I calculated the elastic constant C44, isotopically pure lattice thermal conductivity at 300 K and elastic constant C13 of 10 crystals of space group I-4m2 with PET-MAD-S 1.6, using UPET, and collected the results in the table below.

| crystal | C44 (GPa) | lattice thermal conductivity at 300 K, single isotopes (W/(m K)) | C13 (GPa) |
|---|---|---|---|
| Al2GaAs2P | 55 | 36.04 | 50.8 |
| GaIn2SbAs2 | 35 | 9.77 | 40.4 |
| Cd3SeS2 | 22 | 7.70 | 51.3 |
| GaIn2P3 | 50 | 42.12 | 52.6 |
| Mg3SeS2 | 29 | 19.59 | 46.9 |
| MgZn4Te5 | 28 | 18.81 | 34.7 |
| Al2GaAsP2 | 59 | 46.56 | 54.0 |
| MgHg4S5 | 21 | 1.15 | 50.2 |
| Al2GaN3 | 180 | 135.87 | 148.8 |
| GaIn2As2P | 42 | 22.50 | 47.3 |

Most crystals with a higher isotopically pure lattice thermal conductivity at 300 K also come out with a higher elastic constant C44. GaIn2P3 has a higher isotopically pure lattice thermal conductivity at 300 K than Al2GaAs2P (42.12 W/(m K) against 36.04 W/(m K)), yet its elastic constant C44 is lower (50 GPa against 55 GPa).

Of all the crystals here, Al2GaN3 has the highest elastic constant C44 (180 GPa) and MgHg4S5 the lowest elastic constant C44 (21 GPa). I split the table into the 3 crystals that contain aluminium and the others. The mean elastic constant C44 is 98 GPa for the first group and 32 GPa for the second.